**Crystals of three elements and their band gap, minimum optical phonon frequency and volume per atom**

This table holds the band gap, minimum optical phonon frequency and volume per atom of 8 crystals of three elements. The numbers come from PBEsol+U calculations run in VASP. No calculation is needed for the mean atomic mass. The formula gives it.

```
crystal,band gap (eV),min. optical phonon at Γ (cm⁻¹),mean atomic mass (u),volume per atom (Å³)
SrMoO3 (cubic perovskite),0.00,104.50,46.31,12.5
NbFeSb (half-Heusler),0.53,208.81,90.17,16.8
CaMoN2 (P6_3/mmc),0.00,117.55,41.01,11.0
LaCuO2 (R-3m),3.11,115.77,58.61,17.6
VCu3Se4 (P-43m),1.14,64.01,69.68,21.5
ZnCdO2 (P4/mmm),0.00,-169.73,52.45,11.3
CaMoO3 (cubic perovskite),0.00,-72.79,36.80,12.1
VCu3Te4 (P-43m),0.67,54.52,94.00,25.0
```

We find no clear link between band gap and minimum optical phonon frequency in this data. ZnCdO2 has the lowest minimum optical phonon frequency of all entries. NbFeSb has the highest minimum optical phonon frequency. A negative number in this table stands for an imaginary frequency. It means the structure is not stable in this form.